# Calculated maximum atomic spin moment, formation energy and mean nearest-neighbour distance of crystals that contain nitrogen

Using PBEsol as implemented in VASP 6.6.1, we computed the maximum atomic spin moment, formation energy and mean nearest-neighbour distance of 12 crystals that contain nitrogen. The table below summarizes these values.

```
crystal      structure  max. spin moment of an atom (μB)  formation energy (eV/atom)  mean nearest-neighbour distance (Å)
Hf5CrN6         P4/mmm                               2.6                     −1.7372                               2.1668
HfCr3N4           Cmmm                               2.5                     −0.8853                               2.0705
TiCrN2           P-3m1                               2.3                     −1.2308                               2.0584
Hf2CrN3           C2/c                               2.2                     −1.4780                               2.1604
Cr2NClF2          Pmmm                               2.2                     −1.3969                               2.0116
Ti4NbCrN6        P-3m1                               2.1                     −1.6011                               2.0927
TiCrN2        P6_3/mmc                               1.7                     −1.1089                               2.0600
CrWMoN3            R32                               1.4                     −0.5512                               2.1082
Ta4VN5            I4/m                               1.4                     −1.1059                               2.1225
Co8SiN           P-42m                               1.2                      0.2777                               1.9979
Mn3Ga2Co3N2       Pmmm                               1.2                     −0.3511                               1.9966
Co3InN           Pm-3m                               0.9                     −0.1626                               2.0529
```

The maximum atomic spin moment ranges from 0.9 μB for Co3InN up to 2.6 μB for Hf5CrN6. As a rule, though not without exceptions, a higher formation energy goes along with a smaller maximum atomic spin moment in this set. An exception is HfCr3N4: its formation energy is higher than that of Ti4NbCrN6 (−0.8853 eV/atom against −1.6011 eV/atom), yet its maximum atomic spin moment is larger (2.5 μB against 2.1 μB). The 8 crystals that contain chromium have a mean maximum atomic spin moment of 2.1 μB, while the others average 1.2 μB.